## Band gaps of crystals of four elements

The band gaps shown here for 10 crystals of four elements are calculated values. VASP 6.6.1 was used, with r2SCAN+rVV10 as the method. The calculations were done on structures that had previously been relaxed with r2SCAN. The mean atomic mass column is obtained from the formula alone, not from the calculations.

| crystal | structure | band gap (eV) | mean atomic mass (u) |
|---|---|---|---|
| TaWMo2P4 | Pmm2 | 0.00 | 85.1 |
| TiRu2BiO6 | R3 | 0.00 | 55.5 |
| Y2Au2GeSn | P3m1 | 0.00 | 127.2 |
| Ti2Ta4WC7 | Cm | 0.00 | 77.7 |
| KAlTeS | Pmm2 | 0.24 | 56.4 |
| CdPb2SeS2 | I4/mmm | 0.29 | 111.7 |
| Al2GaIn2N5 | I-4m2 | 1.34 | 42.3 |
| Sc3AlIn3N7 | Cm | 1.71 | 43.2 |
| CsLaNb2O7 | P4/mmm | 2.02 | 51.8 |
| SrCaTi2O6 | Imm2 | 2.52 | 31.9 |

- Crystals with a larger band gap tend to have a lower mean atomic mass.
- An exception is found for CdPb2SeS2 and TiRu2BiO6: the band gap of CdPb2SeS2 is larger (0.29 eV against 0.00 eV), yet its mean atomic mass is higher (111.7 u against 55.5 u).
- The 3 crystals that contain oxygen have a mean band gap of 1.51 eV, the others one of 0.51 eV.